With r2SCAN+D3(BJ) in the unnamed code, the layer spacing, mean nearest-neighbour distance, minimum direct gap and energy above the bulk were calculated for 16 sheets that contain selenium. The results are listed in the table.

```
crystal	form	layer spacing (Å)	mean nearest-neighbour distance (Å)	minimum direct gap (eV)	energy above the bulk (J/m²)
ScSbTe2Se	2 layers	10.0343	2.8511	0.533	0.396
GaIn5Se6	2 layers	8.4037	2.5929	1.542	0.263
In2SeS	3 layers	8.3334	2.5825	1.404	0.265
Ga2TeSe	4 layers	8.2772	2.4960	0.717	0.275
Ga4Se3S	4 layers	7.9867	2.4058	1.755	0.258
Ga2SeS	2 layers	7.8366	2.3768	2.193	0.265
AgBiP2Se6	2 layers	6.7359	2.3271	1.904	0.308
MgPSe3	3 layers	6.7119	2.3008	2.444	0.298
Mo5Te2Se8	2 layers	6.6836	2.5471	1.418	0.446
ScSiSe3	4 layers	6.6415	2.3661	1.597	0.327
Sn3Se5S	4 layers	6.2062	2.6637	0.976	0.311
Zr2HfSe6	3 layers	6.1735	2.6734	1.401	0.363
ZrSeS	2 layers	6.0827	2.6050	0.917	0.345
HfTiSe2S2	3 layers	5.9975	2.4972	0.309	0.387
As2Se3	3 layers	5.0210	2.4019	1.916	0.357
AlIn3Se4	4 layers	4.8648	2.5414	1.923	0.381
```

A tendency is seen between mean nearest-neighbour distance and minimum direct gap. Where the mean nearest-neighbour distance is larger, the minimum direct gap is mostly smaller. Against this tendency, the minimum direct gap of GaIn5Se6 (1.542 eV) is larger than that of Ga2TeSe (0.717 eV), although GaIn5Se6 has a larger mean nearest-neighbour distance (2.5929 Å against 2.4960 Å).

A further exception is given by Zr2HfSe6 and HfTiSe2S2. The mean nearest-neighbour distance of Zr2HfSe6 is larger, 2.6734 Å compared with 2.4972 Å. Its minimum direct gap, however, is larger: 1.401 eV for Zr2HfSe6, 0.309 eV for HfTiSe2S2. The mean nearest-neighbour distance ranges from 2.3008 Å for MgPSe3 to 2.8511 Å for ScSbTe2Se.